**Computed maximum gap near the Fermi level and distance to the site's neighbours for point defects in crystals that contain tellurium**

The table holds 12 point defects in crystals that contain tellurium with their maximum gap near the Fermi level and distance to the site's neighbours, all calculated with PBE using VASP 6.6.1.

| crystal | crystal structure | defect | max. gap near the Fermi level (eV) | mean distance to neighbours (Å) |
|---|---|---|---|---|
| BiSbTe3 | – | 12.5% Si, sheet | 0.4 | 2.91 |
| Sb2Te3 | – | 5.56% Si, sheet | 0.5 | 2.89 |
| Bi4Te3S3 | – | I-doped, sheet, cell of 20 atoms | 0.6 | 3.25 |
| Bi2Sb2Te5Se | – | 10% I, sheet | 0.6 | 3.26 |
| CdTe | zinc blende | P-doped, cell of 32 atoms | 0.6 | 2.53 |
| ZnGa2Te4 | I-4 | Pb-doped, cell of 35 atoms | 0.7 | 3.01 |
| Sb2Te2Se | – | 14.3% P, sheet | 0.8 | 2.65 |
| MoTeS | – | 8.33% Sb, sheet | 0.9 | 2.79 |
| ZnCd2Te3 | P3m1 | Li-doped, cell of 24 atoms | 0.9 | 2.77 |
| InTe | – | 25% I, sheet | 0.9 | 3.12 |
| K2Te | Immm | Sb-doped, +1% biaxial strain in the (110) plane, cell of 24 atoms | 1.2 | 3.62 |
| MgCdTe2 | R3m | Al-doped, cell of 28 atoms | 1.2 | 2.71 |

I find no clear relation between the distance to the site's neighbours and the maximum gap near the Fermi level in this table. I get the smallest distance to the site's neighbours for P-doped CdTe (2.53 Å) and the largest distance to the site's neighbours for Sb-doped K2Te (3.62 Å).